Below are 7 films that contain silicon with their work function and density of states near the Fermi level, as calculated in GPAW 26.7.0 with PBEsol.

```
crystal	crystal structure	film	work function (eV)	DOS within 0.2 eV of the Fermi level (states/eV per atom)
Ca3Y2Si5(100)	–	11 Å, Y at the surface	3.80	0.72
WSiC2(010)	Pmn2_1	6.6 Å	4.41	0.99
TaSiGe(0001)	P3_212	6.7 Å	4.32	0.75
ZnBeFe2Ni2Si2(110)	–	8 Å, Zn at the surface	4.85	0.61
Zn2GaNi4Si(110)	–	8 Å, Si at the surface	4.88	0.61
CaSi(001)	–	8 Å, Ca at the surface	3.49	0.48
ZrTiSi2(010)	P2_1/m	3.7 Å	4.06	0.73
```

Sorting by work function does not bring the density of states near the Fermi level into any recognisable order. The density of states near the Fermi level ranges from 0.48 states/eV per atom for CaSi(001) up to 0.99 states/eV per atom for WSiC2(010).